# Table of electron affinity, ionisation energy and minimum direct gap for films with (010) faces

Calculated quantities: electron affinity, ionisation energy and minimum direct gap. Set: 6 films with (010) faces. Method: PBE+D3(BJ). Program: VASP 6.6.1. The geometries are those obtained from an earlier relaxation with r2SCAN.

| crystal | crystal structure | film | electron affinity (eV) | ionisation energy (eV) | minimum direct gap (eV) |
|---|---|---|---|---|---|
| NaHO(010) | P2_1/m | 10.1 Å | 1.508 | 4.17 | 2.8 |
| Zn2SiO4(010) | Pbam | 14.0 Å | 3.493 | 5.54 | 2.0 |
| AlGa2Sb2As(010) | Imm2 | 8.6 Å | 3.931 | 4.64 | 0.8 |
| Zn2BeTeS2(010) | Imm2 | 5.9 Å | 3.940 | 4.86 | 1.6 |
| AlGaIn4As6(010) | Cm | 18.9 Å | 4.283 | 4.80 | 0.5 |
| SiGeSnN4(010) | P2_1/m | 4.7 Å | 5.618 | 5.78 | 0.2 |

Crystals with a larger electron affinity mostly have a smaller minimum direct gap. The tendency does not hold for Zn2BeTeS2(010) compared with AlGa2Sb2As(010). Although the electron affinity of Zn2BeTeS2(010) is larger (3.940 eV against 3.931 eV), its minimum direct gap, 1.6 eV, is larger than the 0.8 eV of AlGa2Sb2As(010). Minimum direct gap ranges from 0.2 eV for SiGeSnN4(010) to 2.8 eV for NaHO(010).